**Results for the formation energy, density and mean nearest-neighbour distance of crystals that contain gallium**

For 10 crystals that contain gallium, the formation energy, density and mean nearest-neighbour distance were computed at the revTPSS level with VASP 6.6.1. The values are given in the table. Unlike the other columns, the mean atomic mass was derived from the formula rather than calculated.

| crystal | structure | formation energy (eV/atom) | mean atomic mass (u) | density (g/cm³) | mean nearest-neighbour distance (Å) |
|---|---|---|---|---|---|
| Al2GaBN4 | I-42m | -0.999 | 23.8 | 4.19 | 1.7266 |
| ScGaN2 | P3m1 | -0.993 | 35.7 | 4.53 | 1.9957 |
| GaInO3 | cubic perovskite | -1.180 | 46.5 | 7.00 | 2.0614 |
| Ga2AsN | P3m1 | -0.070 | 57.1 | 5.66 | 2.0980 |
| Sc4AlGaN6 | Cmmm | -1.487 | 30.0 | 4.62 | 2.1356 |
| GaMo2C | P6_3/mmc | -0.213 | 68.4 | 8.70 | 2.2676 |
| GaFe2Co | F-43m | -0.205 | 60.1 | 8.88 | 2.4440 |
| Ga4SbAs5 | I-4 | -0.094 | 77.5 | 5.17 | 2.4995 |
| GaIn2Sb2P | I-4m2 | -0.061 | 95.6 | 5.34 | 2.6311 |
| GaIn3Sb4 | P-43m | -0.037 | 112.7 | 5.59 | 2.7403 |

The mean nearest-neighbour distance ranged from 1.7266 Å for Al2GaBN4 to 2.7403 Å for GaIn3Sb4. Crystals with a larger mean nearest-neighbour distance mostly showed a higher mean atomic mass as well. Against this tendency, the mean nearest-neighbour distance of Sc4AlGaN6 (2.1356 Å) exceeded that of GaInO3 (2.0614 Å), while the mean atomic mass of Sc4AlGaN6, at 30.0 u, was lower than that of GaInO3, at 46.5 u. Calculations of this kind did not establish whether all of these crystals can be made, and some exist only on paper.